**Volume per atom, density and Fermi velocity of elemental crystals: calculated values**

Using the unnamed code with PBEsol, I calculated the volume per atom, density and Fermi velocity of 7 elemental crystals, and these are the values.

| crystal | volume per atom (Å³) | density (g/cm³) | mean Fermi velocity (×10⁵ m/s) |
|---|---|---|---|
| Ir (P4_2/mnm) | 14.271 | 22.366 | 3.6 |
| Pt (fcc) | 15.034 | 21.547 | 4.4 |
| Pt (R-3m) | 15.097 | 21.457 | 3.5 |
| Pd (fcc) | 14.561 | 12.136 | 3.0 |
| Ag (fcc) | 16.639 | 10.765 | 14.1 |
| Sn (I4_1/amd) | 26.909 | 7.326 | 12.8 |
| Al (fcc) | 16.177 | 2.770 | 14.9 |

The volume per atom ranges from 14.271 Å³ for Ir to 26.909 Å³ for Sn. As a tendency, the crystals whose volume per atom is larger have a lower density. One exception is Pt (fcc): its volume per atom is larger than that of Pd (15.034 Å³ against 14.561 Å³), yet its density is higher (21.547 g/cm³ against 12.136 g/cm³). Since density is the mean atomic mass divided by the volume per atom, Pt (fcc) can be denser than Pd despite its larger volume per atom. Its atoms are heavier on average, 195.1 u against 106.4 u.